# Minimum direct gap, electron affinity and ionisation energy for a set of films that contain nitrogen

Using Quantum ESPRESSO 7.5 with PBE, we calculated the minimum direct gap, electron affinity and ionisation energy of 6 films that contain nitrogen. The results are tabulated here. All structures had previously been relaxed at the LDA level.

```
crystal        crystal structure    film  minimum direct gap (eV)  electron affinity (eV)  ionisation energy (eV)
LuYN2(110)                P4/mmm   9.5 Å                     0.20                    2.90                     3.1
ScAlN2(11-20)              P-6m2   3.5 Å                     1.21                    2.43                     3.6
ScInN2(110)               P4/mmm  11.3 Å                     0.77                    3.50                     3.7
B3PN2(100)                  Imm2   8.3 Å                     1.87                    4.30                     5.9
InAlN2(11-20)               P3m1   9.8 Å                     1.08                    4.12                     5.2
ZnGeN2(100)               Pna2_1  13.5 Å                     1.12                    4.26                     5.4
```

The largest minimum direct gap in the table belongs to B3PN2(100) (1.87 eV), the smallest to LuYN2(110) (0.20 eV). Crystals with a larger minimum direct gap tend to have a higher ionisation energy as well. This does not hold for ScAlN2(11-20) and InAlN2(11-20): ScAlN2(11-20) has the larger minimum direct gap (1.21 eV against 1.08 eV), but its ionisation energy is lower (3.6 eV against 5.2 eV).